## Films with (110) faces: mean nearest-neighbour distance and surface energy

This memo covers 14 films with (110) faces. For each, mean nearest-neighbour distance and surface energy were calculated with SevenNet-0, using SevenNet.

| crystal | crystal structure | film | mean nearest-neighbour distance (Å) | surface energy (J/m²) |
|---|---|---|---|---|
| HgCdTe2(110) | Pmc2_1 | 11.9 Å | 2.816 | 0.11 |
| In4Au(110) | Ccce | 5.7 Å | 2.824 | 0.27 |
| SiO2(110) | C222_1 | 4.4 Å | 1.639 | 0.54 |
| VCrO4(110) | I4_1md | 9.1 Å | 1.825 | 0.59 |
| Fe2RuPb(110) | Heusler | 6.5 Å | 2.634 | 0.83 |
| MgSc(110) | CsCl type | 12.6 Å | 3.075 | 0.85 |
| TiMoSi2Ge2(110) | F222 | 4.2 Å | 2.539 | 0.92 |
| MnNiAs(110) | half-Heusler | 8.0 Å | 2.393 | 1.15 |
| TiO2(110) | I4_1/amd | 4.0 Å | 1.833 | 1.32 |
| Al2CoCu(110) | P4/mmm | 8.0 Å | 2.447 | 1.34 |
| PdRh(110) | P4/mmm | 11.5 Å | 2.625 | 1.37 |
| NbP(110) | I4_1md | 4.7 Å | 2.496 | 1.61 |
| MnFe(110) | P4/mmm | 6.9 Å | 2.409 | 1.72 |
| FeCo(110) | CsCl type | 7.9 Å | 2.428 | 1.96 |

The surface energy ranges from 0.11 J/m² for HgCdTe2(110) to 1.96 J/m² for FeCo(110). Knowing the mean nearest-neighbour distance of a crystal in this table does not help predict its surface energy. Grouped by whether they contain iron: mean surface energy is 1.50 J/m² for the 3 that do and 0.92 J/m² for those that do not. With 2.393 Å and 2.428 Å, MnNiAs(110) and FeCo(110) match in mean nearest-neighbour distance. In surface energy they differ, at 1.15 J/m² and 1.96 J/m².